Density and volume per atom for crystals of space group P-3m1 that contain carbon

Listed below are 9 crystals of space group P-3m1 that contain carbon with their density and volume per atom. All values were calculated with AM05, using VASP.

| crystal | density (g/cm³) | volume per atom (Å³) |
|---|---|---|
| HfV2C3 | 8.903 | 9.8 |
| HfW2C3 | 15.044 | 10.7 |
| TaNb2C3 | 10.087 | 11.1 |
| HfTa2C3 | 14.148 | 11.3 |
| HfNb2C3 | 9.691 | 11.4 |
| Hf2TaC3 | 13.590 | 11.7 |
| Zr2HfC3 | 8.778 | 12.5 |
| Sc3C2Cl | 3.667 | 14.7 |
| Cs2PtC2 | 5.542 | 29.1 |

Of the crystals listed, HfW2C3 has the highest density (15.044 g/cm³). The lowest belongs to Sc3C2Cl (3.667 g/cm³). As a rule, though with exceptions, a crystal with a higher density here has a smaller volume per atom. HfTa2C3 goes against this. Its density is higher than that of HfV2C3 (14.148 g/cm³ against 8.903 g/cm³), yet its volume per atom is larger (11.3 Å³ against 9.8 Å³). Heavier atoms make HfTa2C3 denser than HfV2C3: they average 96.1 u, compared with 52.7 u. That outweighs the larger volume per atom of HfTa2C3, since density is mean atomic mass divided by volume per atom.